**Calculated Drude plasma energy and Fermi velocity of crystals that contain lead**

The table lists the Drude plasma energy and Fermi velocity of 11 crystals that contain lead, calculated with PBEsol in VASP 6.6.1.

| crystal | Drude plasma energy (eV) | mean Fermi velocity (×10⁵ m/s) |
|---|---|---|
| Li2MgPb (Heusler) | 5.052 | 8.69 |
| Li2Pb (antifluorite) | 5.714 | 6.66 |
| MgPb (NiAs type) | 6.892 | 8.31 |
| IrRuGePb (P4mm) | 4.660 | 3.97 |
| GaPb (NiAs type) | 7.510 | 10.19 |
| LiRuPb2 (Heusler) | 4.724 | 5.08 |
| InPb (R-3m) | 8.401 | 11.92 |
| Ag2Pb (antifluorite) | 7.037 | 10.45 |
| Li2InPb (Heusler) | 7.901 | 11.60 |
| In2Pb (antifluorite) | 4.766 | 7.62 |
| InCuPb2 (P4/mmm) | 8.027 | 9.74 |

In most cases, a higher Fermi velocity goes with a higher Drude plasma energy. The tendency does not hold for Ag2Pb and InCuPb2. Although Ag2Pb has the higher Fermi velocity, 10.45 ×10⁵ m/s compared with 9.74 ×10⁵ m/s, its Drude plasma energy of 7.037 eV is lower than the 8.027 eV of InCuPb2. The Drude plasma energy ranges from 4.660 eV for IrRuGePb to 8.401 eV for InPb.